### Volume per atom and band gap for a set of crystals that contain selenium

This table gives calculated values of the volume per atom and band gap for 9 crystals that contain selenium. The calculations used r2SCAN+D3(BJ) as implemented in VASP.

```
crystal,volume per atom (Å³),band gap (eV)
Hf3Se5S (P31m),24.7,0.9
Hf4Te3SeS4 (P1),26.2,0.3
BiAs3Te5Se (Cm),29.5,0.2
As4SeO (Pc),20.3,0.0
W3MoTe4Se4 (Pm),24.1,0.0
PtSe (R-3m),19.6,0.0
VMo3Se2S6 (Pm),18.3,0.0
ZrTaW2SeS7 (Pm),19.7,0.0
TaWTe2Se2 (P3m1),23.8,0.0
```

- There is a tendency for a larger band gap to go with a larger volume per atom.
- The trend does not hold everywhere. Compared with BiAs3Te5Se, Hf3Se5S has a larger band gap (0.9 eV against 0.2 eV), but its volume per atom is smaller (24.7 Å³ against 29.5 Å³).
- Of the crystals listed, 4 contain tellurium. Their mean volume per atom is 25.9 Å³, while that of the others is 20.5 Å³.
- The volume per atom ranges from 18.3 Å³ for VMo3Se2S6 to 29.5 Å³ for BiAs3Te5Se.

Some of the crystals considered here exist only on paper, and calculations like these do not show whether all of them can be made.